On the maximum atomic spin moment and gap between filled and empty levels of tin-doped crystals

Set out below are the maximum atomic spin moment and gap between filled and empty levels of 8 tin-doped crystals. Every value was calculated with VASP 6.6.1, using r2SCAN. Structural relaxation had been carried out in advance with PBEsol.

```
crystal    crystal structure                      defect  max. spin moment of an atom (μB)  gap between filled and empty levels (eV)
MoPO5                   P4/n  Sn-doped, cell of 28 atoms                               0.6                                      0.00
K3Li3AsP                 R3m  Sn-doped, cell of 32 atoms                               0.4                                      0.00
Al2GaInO6                 R3  Sn-doped, cell of 40 atoms                               0.3                                      0.00
ScAlGa2O6                 R3  Sn-doped, cell of 40 atoms                               0.3                                      0.00
MgAl2O4                  R3m  Sn-doped, cell of 28 atoms                               0.3                                      0.02
Al3GaO6                   R3  Sn-doped, cell of 40 atoms                               0.3                                      0.05
AlN                 wurtzite  Sn-doped, cell of 36 atoms                               0.2                                      0.12
LiAlS2                  P3m1  Sn-doped, cell of 36 atoms                               0.2                                      0.24
```

There is a general tendency for the gap between filled and empty levels to be smaller in those crystals whose maximum atomic spin moment is larger. For the other crystals the mean gap between filled and empty levels is 0.12 eV, while for the 5 that contain oxygen it is 0.01 eV.